## Maximum gap near the Fermi level and distance to the site's neighbours across a set of point defects in crystals that contain silver

For 9 point defects in crystals that contain silver, the table gives the maximum gap near the Fermi level and distance to the site's neighbours obtained from PBEsol calculations in VASP 6.6.1.

| crystal | crystal structure | defect | max. gap near the Fermi level (eV) | mean distance to neighbours (Å) |
|---|---|---|---|---|
| CoAgO2 | P6_3/mmc | Ge-doped, cell of 32 atoms | 0.266 | 1.921 |
| ZnAg2O4 | I4_1/amd | Ga-doped, cell of 28 atoms | 0.293 | 1.868 |
| ZnAg2SiO4 | Pc | Ga-doped, cell of 32 atoms | 0.482 | 1.855 |
| AgGaS2 | I-42d | N-doped, cell of 32 atoms | 0.963 | 2.030 |
| InAgO2 | R-3m | 25% Mg | 0.965 | 2.117 |
| AgI | wurtzite | Se-doped, cell of 36 atoms | 1.117 | 2.515 |
| LiTa2AgO6 | R3 | Mo-doped, cell of 40 atoms | 1.249 | 1.952 |
| CaAgPO4 | Cmcm | Cd-doped, cell of 28 atoms | 1.315 | 2.453 |
| NaAgBr2 | R-3m | Se-doped, cell of 28 atoms | 1.677 | 2.798 |

Taken over the whole table, a larger maximum gap near the Fermi level is mostly found together with a larger distance to the site's neighbours. With a distance to the site's neighbours of 1.921 Å, Ge-doped CoAgO2 exceeds Ga-doped ZnAg2SiO4 (1.855 Å) in this respect, yet the maximum gap near the Fermi level of Ge-doped CoAgO2, 0.266 eV, is smaller than that of Ga-doped ZnAg2SiO4, 0.482 eV. Also at odds with the tendency are InAgO2 with 25% Mg and Mo-doped LiTa2AgO6. With 2.117 Å against 1.952 Å, InAgO2 with 25% Mg has the larger distance to the site's neighbours, while its maximum gap near the Fermi level is smaller (0.965 eV compared with 1.249 eV for Mo-doped LiTa2AgO6).